### Formation energy, volume per atom, Debye temperature and density of crystals of space group Fm-3m from calculation

Below are 11 crystals of space group Fm-3m. For each one, SevenNet 0.13.0 calculations at the SevenNet-0 level give the formation energy, volume per atom, Debye temperature and density shown.

```
crystal,formation energy (eV/atom),volume per atom (Å³),elastic Debye temperature (K),density (g/cm³)
HfTiIr6,-0.7479,15.12,245.61,18.944
Ba2HfTaO6,-3.1431,14.51,404.06,8.355
BaSrHf2O6,-3.4080,14.52,482.30,7.750
Ba2TiTaO6,-3.0692,13.72,459.04,7.257
Ba2ZrTaO6,-3.0913,14.77,430.50,7.226
Ba2ZrRuO6,-2.5342,14.32,447.64,6.528
Ca2TaAlO6,-3.0607,11.59,612.41,5.501
Sr2TiNbO6,-2.9934,12.97,541.24,5.274
Ca6GeSnO2,-1.6327,22.00,358.06,3.500
ZrTaCl6,-1.1747,30.27,258.49,3.325
Na2LiAlF6,-3.1248,11.28,484.05,2.854
```

Sort the table by volume per atom, and the Debye temperature mostly decreases along it. Compare BaSrHf2O6 and Ba2ZrRuO6: the volume per atom is 14.52 Å³ for BaSrHf2O6 and 14.32 Å³ for Ba2ZrRuO6, while the Debye temperature is 482.30 K and 447.64 K. So BaSrHf2O6 has the larger volume per atom but a higher Debye temperature. The Debye temperature ranges from 245.61 K for HfTiIr6 up to 612.41 K for Ca2TaAlO6. If you average the Debye temperature over the 8 crystals that contain oxygen, you get 466.91 K. For the remaining crystals you get 329.38 K. The series Ba2TiTaO6 459.04 K, Ba2ZrTaO6 430.50 K, Ba2HfTaO6 404.06 K replaces one element by the next one down its group. The Debye temperature drops at each step.